Calculations with SCAN+rVV10, performed in VASP 6.6.1, provide the maximum atomic spin moment and gap between filled and empty levels of the 6 point defects in crystals that contain selenium shown below. For the relaxation of the structures, which was done first, r2SCAN was used.

```
crystal     crystal structure                                      defect  max. spin moment of an atom (μB)  gap between filled and empty levels (eV)
Ag3SeNO3                  R3c                  Br-doped, cell of 32 atoms                             0.193                                     0.000
Zn4CdTeSe4                R3m  Se vacancy (site 1 of 4), cell of 29 atoms                             0.000                                     0.020
Cu2ZnSnSe4                I-4                   W-doped, cell of 40 atoms                             1.357                                     0.026
Sc2Se3                    R-3                  Sn-doped, cell of 40 atoms                             0.199                                     0.150
Cd5HgSe5S                  R3                  Sb-doped, cell of 48 atoms                             0.217                                     0.181
MgMnCr4Se8              F-43m                  Ti-doped, cell of 28 atoms                             4.355                                     0.250
```

Values of the maximum atomic spin moment extend from 4.355 μB in the case of Ti-doped MgMnCr4Se8 to 0.000 μB in the case of the Se vacancy in Zn4CdTeSe4. In most cases, a crystal with a larger gap between filled and empty levels than another also has the larger maximum atomic spin moment of the two. The tendency does not hold for the Se vacancy in Zn4CdTeSe4 and Br-doped Ag3SeNO3: the Se vacancy in Zn4CdTeSe4 has the larger gap between filled and empty levels of the two, 0.020 eV against 0.000 eV, but its maximum atomic spin moment, 0.000 μB, is smaller than that of Br-doped Ag3SeNO3, 0.193 μB.